Volume per atom and formation energy across crystals of space group P4/nmm that contain silver

The volume per atom and formation energy of 6 crystals of space group P4/nmm that contain silver were calculated with LDA in VASP and are gathered in the table that follows. The mean atomic mass needs no calculation of this kind, since it is fixed by the formula of each crystal.

| crystal | volume per atom (Å³) | mean atomic mass (u) | formation energy (eV/atom) |
|---|---|---|---|
| BaAgTeF | 22.892 | 97.9 | -2.09 |
| CrAg3BrO4 | 15.135 | 57.7 | -1.08 |
| NaAgO | 13.813 | 49.0 | -0.67 |
| NaAgSe | 20.173 | 69.9 | -0.61 |
| CrAg3ClO4 | 14.535 | 52.8 | -1.10 |
| TiAg | 16.025 | 77.9 | -0.09 |

At 22.892 Å³, the volume per atom of BaAgTeF is the largest listed, whereas that of NaAgO, at 13.813 Å³, is the smallest. Crystals with a larger volume per atom tend to have a higher mean atomic mass as well, though the trend is not strict. Among the crystals that break the pattern are NaAgSe and TiAg, where a larger volume per atom for NaAgSe (20.173 Å³ against 16.025 Å³) goes with a lower mean atomic mass (69.9 u against 77.9 u). Taking only the 3 crystals that contain oxygen, the volume per atom averages 14.494 Å³, whereas the others average 19.697 Å³.